## Calculated mean nearest-neighbour distance and band gap for crystals of 5 elements

Entries: 8 crystals of 5 elements. Columns: mean nearest-neighbour distance and band gap, as calculated with r2SCAN+D3(BJ) in VASP. Only the mean atomic mass is not computed here. It is derived from the formula.

```json
[
  {"crystal": "HfPt2TeSeS4 (Cm)", "mean atomic mass (u)": 100, "mean nearest-neighbour distance (Å)": 2.449, "band gap (eV)": 0.00},
  {"crystal": "TaNbW2Se6S2 (Pm)", "mean atomic mass (u)": 98, "mean nearest-neighbour distance (Å)": 2.495, "band gap (eV)": 0.00},
  {"crystal": "HfPt2TeSe3S2 (Cm)", "mean atomic mass (u)": 111, "mean nearest-neighbour distance (Å)": 2.495, "band gap (eV)": 0.00},
  {"crystal": "Nb3WTeSe4S3 (Cm)", "mean atomic mass (u)": 84, "mean nearest-neighbour distance (Å)": 2.507, "band gap (eV)": 0.00},
  {"crystal": "ZrHf2Te2Se2S2 (C2)", "mean atomic mass (u)": 103, "mean nearest-neighbour distance (Å)": 2.636, "band gap (eV)": 0.48},
  {"crystal": "GaSb3Te2Se3S (Cm)", "mean atomic mass (u)": 96, "mean nearest-neighbour distance (Å)": 2.669, "band gap (eV)": 0.49},
  {"crystal": "RbKSeBr3Cl3 (R3m)", "mean atomic mass (u)": 61, "mean nearest-neighbour distance (Å)": 2.697, "band gap (eV)": 2.23},
  {"crystal": "Bi2Sb2TeSe2S3 (Pm)", "mean atomic mass (u)": 104, "mean nearest-neighbour distance (Å)": 2.811, "band gap (eV)": 0.55}
]
```

The mean nearest-neighbour distance and the band gap tend to rise together, with some exceptions. The comparison between Bi2Sb2TeSe2S3 and RbKSeBr3Cl3 breaks the pattern. The mean nearest-neighbour distance is 2.811 Å for Bi2Sb2TeSe2S3 and 2.697 Å for RbKSeBr3Cl3, but the band gap of Bi2Sb2TeSe2S3, 0.55 eV, is smaller than the 2.23 eV found for RbKSeBr3Cl3. Bi2Sb2TeSe2S3 has the largest mean nearest-neighbour distance (2.811 Å), HfPt2TeSeS4 the smallest (2.449 Å).